**Calculated values of density and volume per atom for a set of crystals that contain tungsten**

For this table we calculated the density and volume per atom of 15 crystals that contain tungsten, using EAM as implemented in LAMMPS. No calculation was needed for the mean atomic mass, because it is set by the formula of each crystal.

| crystal | structure | density (g/cm³) | mean atomic mass (u) | volume per atom (Å³) |
|---|---|---|---|---|
| Au3Pt3W2 | P4mm | 19.109 | 192.98 | 16.769 |
| Ta3W4 | C2/m | 18.221 | 182.60 | 16.641 |
| Ta4W | I4/m | 17.210 | 181.53 | 17.515 |
| CoW15 | Pm-3m | 18.619 | 176.03 | 15.700 |
| TiW7 | Cmmm | 17.254 | 166.84 | 16.058 |
| NiW4 | Fmmm | 17.305 | 158.81 | 15.239 |
| WMo | Pmmm | 14.634 | 139.90 | 15.874 |
| Ta3CoW2Mo3 | R3 | 14.436 | 139.70 | 16.070 |
| W3Mo4 | R3m | 14.012 | 133.62 | 15.835 |
| Ti2W3 | I4/mmm | 13.039 | 129.45 | 16.486 |
| WMo6 | R-3 | 11.479 | 108.51 | 15.696 |
| Cu2W | P6/mmm | 12.601 | 103.64 | 13.658 |
| Ta2Co9W | R3m | 12.183 | 89.68 | 12.223 |
| ZrCu6W | Pmm2 | 10.363 | 82.04 | 13.146 |
| Co6WMo | P-6m2 | 10.803 | 79.17 | 12.170 |

There is a general trend in the table for the mean atomic mass to be higher where the volume per atom is larger. One exception is Ti2W3. Its volume per atom is larger than that of CoW15 (16.486 Å³ against 15.700 Å³), yet its mean atomic mass is lower (129.45 u against 176.03 u). Among the crystals in the table, Ta4W has the largest volume per atom at 17.515 Å³, and Co6WMo has the smallest at 12.170 Å³.